## Table of maximum gap near the Fermi level and change in volume per atom for point defects in crystals that contain nitrogen

The table lists maximum gap near the Fermi level and change in volume per atom for 15 point defects in crystals that contain nitrogen. All values were calculated with PBEsol in VASP.

| crystal | crystal structure | defect | max. gap near the Fermi level (eV) | change in volume (%) |
|---|---|---|---|---|
| Sc4InN5 | R-3m | 8.33% Hf | 0.33 | -0.03 |
| AlInBN3 | Cm | 5.56% Si | 0.51 | 7.92 |
| Ga3InN4 | P3m1 | 6.25% C | 0.61 | 0.63 |
| Sc5In2N7 | Immm | Hg-doped, cell of 28 atoms | 0.66 | 0.89 |
| AgNO3 | R3c | 25% Cd | 0.69 | -0.55 |
| Sc3In5N8 | Cmm2 | 10% Zn | 0.88 | -1.50 |
| YSc2In3N6 | Cm | 8.33% O | 0.96 | 0.64 |
| SiGeSnN4 | Pm | Sb-doped, cell of 28 atoms | 1.06 | 5.81 |
| ZnSiN2 | R3m | 25% B | 1.38 | -5.41 |
| GaAl3N4 | Pm-3m | S-doped, cell of 32 atoms | 1.48 | 6.10 |
| Si3Ge3N8 | Imm2 | B-doped, cell of 28 atoms | 1.54 | -1.34 |
| Al2GaInN4 | Pm | 12.5% Ge | 1.57 | 1.31 |
| AlBN2 | C222 | O-doped, +3% biaxial strain in the (110) plane, cell of 32 atoms | 2.22 | 0.63 |
| La2Si3N4O3 | P-42_1m | 8.33% B | 2.46 | -1.29 |
| BN | wurtzite | 6.25% C | 4.48 | 0.89 |

AlInBN3 with 5.56% Si has the largest change in volume per atom in the table, 7.92 %. ZnSiN2 with 25% B has the smallest change in volume per atom, -5.41 %. No clear trend connects change in volume per atom with maximum gap near the Fermi level for these crystals.